For 12 crystals with the rock-salt structure, the lattice parameter a and density were calculated with VASP 6.6.1 at the TPSS level and are given in the table. Unlike the other columns, the mean atomic mass is not calculated but taken from the formula.

```
crystal  a (Å)  density (g/cm³)  mean atomic mass (u)
AlSb     5.727            5.261                  74.4
CdS      5.482            5.825                  72.2
SnSe     6.035            5.973                  98.8
BaO      5.544            5.977                  76.7
ZnSe     5.327            6.343                  72.2
CdSe     5.717            6.803                  95.7
ErP      5.603            7.485                  99.1
LaO      5.137            7.589                  77.5
PrO      5.004            8.316                  78.5
NiSb     5.210            8.476                  90.2
MoN      4.339            8.938                  55.0
TaGe     5.231           11.764                 126.8
```

The lattice parameter a is largest for SnSe (6.035 Å) and smallest for MoN (4.339 Å). There is a tendency for the density to be lower in crystals whose lattice parameter a is larger. CdSe has a larger lattice parameter a than CdS (5.717 Å against 5.482 Å), but its density is higher (6.803 g/cm³ against 5.825 g/cm³). NiSb and TaGe have nearly the same lattice parameter a (5.210 Å and 5.231 Å) but clearly different densities (8.476 g/cm³ and 11.764 g/cm³).